**Computed Debye temperature, elastic constant C12, elastic constant C33 and elastic constant C13 of crystals of two elements**

For 9 crystals of two elements, the table gives the Debye temperature, elastic constant C12, elastic constant C33 and elastic constant C13 that UPET yields at the PET-OMat-S+D3(BJ) level.

```json
[
  {"crystal": "BaCl2", "structure": "P-62m", "elastic Debye temperature (K)": 211.5, "C12 (GPa)": 30, "C33 (GPa)": 51.00, "C13 (GPa)": 24.8},
  {"crystal": "CdTe", "structure": "wurtzite", "elastic Debye temperature (K)": 150.0, "C12 (GPa)": 35, "C33 (GPa)": 68.49, "C13 (GPa)": 27.9},
  {"crystal": "HgTe", "structure": "wurtzite", "elastic Debye temperature (K)": 132.3, "C12 (GPa)": 35, "C33 (GPa)": 70.75, "C13 (GPa)": 27.3},
  {"crystal": "InP", "structure": "R-3m", "elastic Debye temperature (K)": 281.7, "C12 (GPa)": 39, "C33 (GPa)": 132.62, "C13 (GPa)": 30.2},
  {"crystal": "ZnTe", "structure": "wurtzite", "elastic Debye temperature (K)": 207.8, "C12 (GPa)": 41, "C33 (GPa)": 100.29, "C13 (GPa)": 26.4},
  {"crystal": "GaP", "structure": "R-3m", "elastic Debye temperature (K)": 413.6, "C12 (GPa)": 42, "C33 (GPa)": 178.92, "C13 (GPa)": 30.6},
  {"crystal": "InP", "structure": "wurtzite", "elastic Debye temperature (K)": 288.9, "C12 (GPa)": 48, "C33 (GPa)": 129.10, "C13 (GPa)": 32.9},
  {"crystal": "MgO", "structure": "wurtzite", "elastic Debye temperature (K)": 565.3, "C12 (GPa)": 102, "C33 (GPa)": 110.57, "C13 (GPa)": 96.5},
  {"crystal": "ScN", "structure": "P6_3/mmc", "elastic Debye temperature (K)": 632.9, "C12 (GPa)": 164, "C33 (GPa)": 363.66, "C13 (GPa)": 84.0}
]
```

The table places ScN at the top in elastic constant C33, with 363.66 GPa, and BaCl2 at the bottom, with 51.00 GPa. A higher elastic constant C12 tends to go with a higher elastic constant C33 in this set. An exception is MgO, whose elastic constant C12 of 102 GPa is higher than that of InP (R-3m) (39 GPa), while its elastic constant C33, 110.57 GPa, is lower than that of InP (R-3m), 132.62 GPa. The 3 crystals that contain tellurium have a mean elastic constant C33 of 79.84 GPa, the others one of 160.98 GPa. In ZnTe 100.29 GPa, CdTe 68.49 GPa, HgTe 70.75 GPa, the elastic constant C33 changes direction along the group.